# Point defects in crystals that contain gallium: computed substitution energy and change in volume per atom

Listed are 9 point defects in crystals that contain gallium with their substitution energy and change in volume per atom, all calculated with rev-vdW-DF2 as implemented in VASP.

| crystal | crystal structure | defect | substitution energy (eV) | change in volume (%) |
|---|---|---|---|---|
| Ga2TeSe | R3m | Bi-doped, −1.2% biaxial strain in the (0001) plane, cell of 28 atoms | 1.60 | -0.7 |
| GaIn3Se4 | P3m1 | Zn-doped, cell of 32 atoms | 0.32 | -1.1 |
| GaSe | P-6m2 | W-doped, cell of 32 atoms | 3.87 | -0.1 |
| Ga2SeS | R3m | Cl-doped, cell of 32 atoms | 0.92 | 0.7 |
| GaS | P6_3/mmc | Se-doped, cell of 32 atoms | 0.41 | 1.0 |
| Ga3InS4 | P3m1 | Cl-doped, cell of 32 atoms | 0.44 | 0.3 |
| GaBP2 | R3m | Cd-doped, cell of 28 atoms | 1.76 | 1.0 |
| Ga3InSe4 | P3m1 | Te-doped, cell of 32 atoms | 0.51 | 1.5 |
| GaIn2SeS3 | P3m1 | Sb-doped, cell of 28 atoms | 1.05 | 0.9 |

The substitution energies span 0.32 eV (Zn-doped GaIn3Se4) to 3.87 eV (W-doped GaSe). Knowing the substitution energy of a crystal here says little about its change in volume per atom. The mean substitution energy is 0.58 eV for the 4 crystals that contain indium and 1.71 eV for all others.

Defect energies are given for neutral defects, with atoms exchanged with the pure elements.